Calculated with SCAN in GPAW, the effective hole mass and band gap of 9 crystals that contain nitrogen are collected in the table below. Prior to the calculations, each structure was relaxed with r2SCAN.

| crystal | structure | hole mass (mₑ) | band gap (eV) |
|---|---|---|---|
| Au3N | ReO3 type | 0.191 | 0.4 |
| GaInN2 | P3m1 | 0.226 | 0.6 |
| YScAl2N4 | P4mm | 0.391 | 0.6 |
| YScAlN3 | Imm2 | 0.402 | 1.0 |
| YScGaN3 | Imm2 | 0.475 | 1.4 |
| MgZrN2 | P3m1 | 0.580 | 2.6 |
| GaBN2 | P3m1 | 0.671 | 3.9 |
| MgGeN2 | R-3m | 0.672 | 2.9 |
| GaAlN2 | P3m1 | 0.716 | 3.5 |

Band gap and effective hole mass tend to rise together here, with some exceptions. Against the tendency, GaBN2 shows a larger band gap than MgGeN2 (3.9 eV vs. 2.9 eV), while its effective hole mass is smaller (0.671 mₑ vs. 0.672 mₑ). Of all entries, GaBN2 has the largest band gap at 3.9 eV, while Au3N has the smallest at 0.4 eV.